# Table of electron affinity, energy above the bulk and band gap for single layers

Below, the electron affinity, energy above the bulk and band gap are listed for 10 single layers. These values were obtained from calculations with r2SCAN+D3(BJ) in VASP.

| crystal | electron affinity (eV) | energy above the bulk (J/m²) | band gap (eV) |
|---|---|---|---|
| SrBiS2F | 4.148 | 0.58 | 1.127 |
| As2Se3 | 4.339 | 0.40 | 0.879 |
| AlHO2 | 0.859 | 1.07 | 5.004 |
| InSb2S4Cl | 4.354 | 0.45 | 1.851 |
| As2O3 | 1.815 | 0.19 | 4.476 |
| BiSb5Te9 | 4.213 | 0.32 | 0.924 |
| Pd3P2S8 | 4.625 | 0.41 | 2.105 |
| In6Se5S | 4.200 | 0.25 | 2.066 |
| GeSnSe4 | 5.578 | 0.31 | 0.497 |
| As2S3 | 3.568 | 0.29 | 2.570 |

A tendency can be seen for the band gap to be smaller where the electron affinity is larger. This does not hold for Pd3P2S8 and SrBiS2F. The electron affinity of Pd3P2S8 is larger (4.625 eV against 4.148 eV), but its band gap is larger, at 2.105 eV against 1.127 eV. A further exception is found for InSb2S4Cl and BiSb5Te9: InSb2S4Cl has the larger electron affinity (4.354 eV against 4.213 eV), yet its band gap is larger than that of BiSb5Te9 (1.851 eV against 0.924 eV).